## Table of electron affinity and band gap for films that contain arsenic

Each row is one of 11 films that contain arsenic. The columns give the electron affinity and band gap. These were calculated in Quantum ESPRESSO 7.5 with PBEsol.

```
crystal,crystal structure,film,electron affinity (eV),band gap (eV)
Al2GaSbAs2(11-20),P3m1,8.3 Å,4.21,0.8
SrZn2SbAs(11-20),P3m1,8.7 Å,3.14,0.7
In5SbAs4(11-20),R3m,6.6 Å,4.53,0.3
Al2In2AsN3(010),Cm,7.0 Å,4.33,0.9
Ga2In3As2P3(11-20),R3m,4.1 Å,3.71,1.7
Al3Ga2AsP4(11-20),R3m,5.8 Å,5.16,0.4
AlIn2As3(11-20),P3m1,6.3 Å,4.71,0.4
GaTlAsP(11-20),P3m1,10.2 Å,4.28,0.6
BAs(110),zinc blende,6.8 Å,4.88,0.4
Al3Ga2As3P2(010),Cm,4.0 Å,3.80,1.8
Al5As4P(11-20),R3m,8.0 Å,4.37,1.1
```

The electron affinity is largest for Al3Ga2AsP4(11-20) (5.16 eV) and smallest for SrZn2SbAs(11-20) (3.14 eV). The band gap and the electron affinity tend to move in opposite directions. A larger band gap mostly goes with a smaller electron affinity. The tendency does not hold for Al5As4P(11-20) and SrZn2SbAs(11-20). The band gap of Al5As4P(11-20) is larger (1.1 eV, against 0.7 eV for SrZn2SbAs(11-20)). Its electron affinity is larger (4.37 eV, against 3.14 eV). Al3Ga2AsP4(11-20) and In5SbAs4(11-20) are another exception. Al3Ga2AsP4(11-20) has the larger band gap (0.4 eV against 0.3 eV), but its electron affinity is larger: 5.16 eV against 4.53 eV.